Each of the 11 films with (001) faces in the table was calculated with r2SCAN using VASP 6.6.1, and the columns give their mean nearest-neighbour distance and ionisation energy.

| crystal | crystal structure | film | mean nearest-neighbour distance (Å) | ionisation energy (eV) |
|---|---|---|---|---|
| Ag2CO3(001) | P2_1/m | 4.9 Å | 1.56 | 5.918 |
| NaBF4(001) | Cmcm | 3.5 Å | 1.56 | 9.618 |
| CaSO4(001) | Cmcm | 7.0 Å | 1.61 | 7.485 |
| SiO2(001) | C2/c | 3.4 Å | 1.67 | 8.769 |
| YWN3(001) | C2/c | 8.7 Å | 1.93 | 5.703 |
| Ba2HfO4(001) | I4/mmm | 13.3 Å | 2.27 | 3.812 |
| PbF2(001) | P4_12_12 | 10.0 Å | 2.32 | 6.638 |
| CsAgCl2(001) | Cmcm | 8.3 Å | 2.79 | 5.641 |
| CaSe(001) | rock salt | 11.8 Å | 2.94 | 5.018 |
| PbTe(001) | rock salt | 9.7 Å | 3.17 | 4.718 |
| InI(001) | Cmcm | 11.7 Å | 3.19 | 5.486 |

The mean nearest-neighbour distance and the ionisation energy run roughly against each other: a larger mean nearest-neighbour distance usually comes with a lower ionisation energy. InI(001) and Ba2HfO4(001) go against this trend. InI(001) has the larger mean nearest-neighbour distance of the two (3.19 Å against 2.27 Å), yet its ionisation energy, 5.486 eV, is higher than that of Ba2HfO4(001), 3.812 eV.